**Estimated Vickers hardness and Poisson's ratio of crystals of space group I-42m**

The table lists the estimated Vickers hardness and Poisson's ratio of 10 crystals of space group I-42m, all calculated with PET-OMAD-S in UPET 0.3.1.

| crystal | estimated Vickers hardness (GPa) | Poisson's ratio |
|---|---|---|
| InB3P4 | 12.66 | 0.233 |
| Al4AsP3 | 6.17 | 0.278 |
| Ga4SbAs2P | 5.84 | 0.245 |
| GaAl3As4 | 5.54 | 0.267 |
| Al4SbAs2P | 5.44 | 0.268 |
| Al3GaSb4 | 4.34 | 0.248 |
| In4SbP3 | 4.19 | 0.291 |
| In4As3P | 4.06 | 0.291 |
| In4SbAs2P | 3.80 | 0.297 |
| In4SbAs3 | 3.69 | 0.293 |

At the top of the Poisson's ratio range stands In4SbAs2P with 0.297. At the bottom stands InB3P4 with 0.233. Crystals with a higher estimated Vickers hardness mostly have a lower Poisson's ratio. Al4AsP3 and Al3GaSb4 go against this tendency. Al4AsP3 has the higher estimated Vickers hardness (6.17 GPa against 4.34 GPa), yet its Poisson's ratio, 0.278, is higher than that of Al3GaSb4, 0.248.